Below are the median optical transition energy, refractive index at 193 nm and formation energy of 13 crystals that contain sulfur. They were calculated, not measured. The method was HSE06, and the program was VASP.

| crystal | structure | median optical transition energy (eV) | refractive index at 193 nm | formation energy (eV/atom) |
|---|---|---|---|---|
| Mg3ZnS4 | P-43m | 8.2 | 2.99 | -1.3870 |
| Mg3ZnSe2S2 | Cmm2 | 7.6 | 2.89 | -1.3208 |
| Ga2S3 | Cc | 7.4 | 2.72 | -0.7723 |
| Mg4GaInAg2S8 | Amm2 | 7.7 | 2.57 | -1.0680 |
| CuBS2 | I-42d | 7.4 | 2.57 | -0.4569 |
| Al3GaTe2Se2S2 | P1 | 6.5 | 2.53 | -0.8644 |
| AlGa2Ag3S6 | P31m | 6.3 | 2.53 | -0.5800 |
| AlGaTeSeS | Cc | 6.4 | 2.52 | -0.7887 |
| CuBSeS | I2_12_12_1 | 6.8 | 2.41 | -0.3417 |
| Ga2TeSeS | Cc | 6.1 | 2.40 | -0.6530 |
| ScCuS2 | I-42d | 6.1 | 2.22 | -1.3358 |
| ScAgS2 | I-42d | 6.2 | 1.74 | -1.2788 |
| ScAg2SbS4 | P2/m | 4.2 | 1.65 | -0.7595 |

Crystals with a higher refractive index at 193 nm mostly have a higher median optical transition energy as well. AlGa2Ag3S6 and CuBSeS go against this tendency. AlGa2Ag3S6 has the higher refractive index at 193 nm, 2.53 against 2.41. Yet its median optical transition energy is lower, 6.3 eV against 6.8 eV.